I ran 7 crystals of space group I4/mmm that contain silicon through SIESTA at the WC level. The table gives their formation energy and volume per atom. The mean atomic mass column comes straight from the formula, not from the calculations.

| crystal | formation energy (eV/atom) | mean atomic mass (u) | volume per atom (Å³) |
|---|---|---|---|
| Co3Ru2Si10 | −0.42 | 43.99 | 13.565 |
| Co2Ni3Si10 | −0.49 | 38.32 | 12.863 |
| Cd2SiO4 | −1.73 | 45.27 | 10.546 |
| SiPb2O4 | −1.78 | 72.35 | 12.845 |
| Co3Pt2Si10 | −0.51 | 56.52 | 13.964 |
| Sr2SiO4 | −3.07 | 38.19 | 12.006 |
| Co3Ni2Si10 | −0.52 | 38.34 | 12.778 |

There is a rough trend. A larger volume per atom mostly comes with a higher formation energy. It doesn't hold for every pair. SiPb2O4 has a volume per atom of 12.845 Å³ and Cd2SiO4 one of 10.546 Å³. Still, the formation energy of SiPb2O4 (−1.78 eV/atom) is lower than that of Cd2SiO4 (−1.73 eV/atom). Compare SiPb2O4 and Co3Ni2Si10. Their volumes per atom are close, 12.845 Å³ and 12.778 Å³. Their formation energies, −1.78 eV/atom and −0.52 eV/atom, are clearly apart. I split the table. The 3 crystals that contain oxygen average 11.799 Å³ in volume per atom. The remaining ones average 13.293 Å³. Co3Pt2Si10 has the largest volume per atom, at 13.964 Å³. Cd2SiO4 has the smallest, at 10.546 Å³.